Each row is one of 9 crystals of two elements, with its minimum direct gap and volume per atom as calculated with SCAN in VASP.

```
crystal  structure  minimum direct gap (eV)  volume per atom (Å³)
YF3      ReO3 type                     8.32                 20.50
BeO       P4_2/mnm                     8.14                  7.08
AlN      NiAs type                     5.99                  8.36
AgCl     rock salt                     3.50                 21.02
GaN      rock salt                     3.31                  9.35
LaCl3        Fm-3m                     3.03                 22.37
HfC         P6_3mc                     1.13                 15.34
SiGe        Pmc2_1                     0.84                 21.33
IrSb3         Im-3                     0.32                 24.78
```

Broadly, crystals with a larger volume per atom have a smaller minimum direct gap, though not every pair follows this. One exception is YF3 against AlN: YF3 has the larger volume per atom (20.50 Å³ against 8.36 Å³), yet its minimum direct gap is larger, 8.32 eV against 5.99 eV.